## Crystals that contain selenium: formation energies

The following table gives the formation energies for 8 crystals that contain selenium. The values are results of rev-vdW-DF2 calculations run in Quantum ESPRESSO 7.5. Mean atomic masses are also listed. They follow from the formula of each crystal rather than from the calculations.

| crystal | structure | formation energy (eV/atom) | mean atomic mass (u) |
|---|---|---|---|
| Hf5Te4Se6 | P3m1 | -1.131 | 125.11 |
| Mo4Te7Se | Cm | -0.269 | 113.00 |
| Sb2TeSe | P3m1 | -0.154 | 112.52 |
| Sb2Te3Se2 | Cm | -0.001 | 112.04 |
| W3Se5S | Cm | -0.620 | 108.71 |
| Ta3MoSe8 | Imm2 | -0.771 | 105.88 |
| Sn2SeS | P2_1/m | -0.543 | 87.11 |
| Ga4TeSe3 | P-3m1 | -0.480 | 80.43 |

The crystals Sb2Te3Se2 and Hf5Te4Se6 mark the two ends of the range in formation energy, with -0.001 eV/atom and -1.131 eV/atom, respectively. Within this set, the formation energy shows no evident dependence on the mean atomic mass.